Films with (110) faces that contain nitrogen: electron affinity, band gap, surface energy and ionisation energy

Below are the electron affinity, band gap, surface energy and ionisation energy of 8 films with (110) faces that contain nitrogen, each calculated with PBE using CP2K 2026.2.

| crystal | crystal structure | film | electron affinity (eV) | band gap (eV) | surface energy (J/m²) | ionisation energy (eV) |
|---|---|---|---|---|---|---|
| InN(110) | zinc blende | 14.3 Å | 4.89 | 0.3 | 1.3 | 5.2 |
| LiZnN(110) | half-Heusler | 10.4 Å | 3.25 | 0.5 | 1.0 | 3.8 |
| YScN2(110) | P4/mmm | 4.7 Å | 2.42 | 0.4 | 0.9 | 2.8 |
| ScAlN2(110) | P4/mmm | 8.7 Å | 2.32 | 1.4 | 1.0 | 3.7 |
| BN(110) | zinc blende | 3.8 Å | 5.84 | 0.5 | 3.1 | 6.3 |
| MgHfN2(110) | I-42d | 5.1 Å | 2.59 | 1.2 | 1.8 | 3.8 |
| NbNO(110) | I4_1md | 4.2 Å | 4.45 | 1.1 | 1.5 | 5.5 |
| ScN(110) | rock salt | 12.8 Å | 3.13 | 0.2 | 2.7 | 3.4 |

The ionisation energy and the electron affinity tend to rise together in this table. Compare ScAlN2(110) with YScN2(110): ScAlN2(110) has the higher ionisation energy (3.7 eV versus 2.8 eV), but an electron affinity (2.32 eV) that is smaller than that of YScN2(110) (2.42 eV). The 3 crystals that contain scandium have a mean electron affinity of 2.62 eV. The others average 4.20 eV.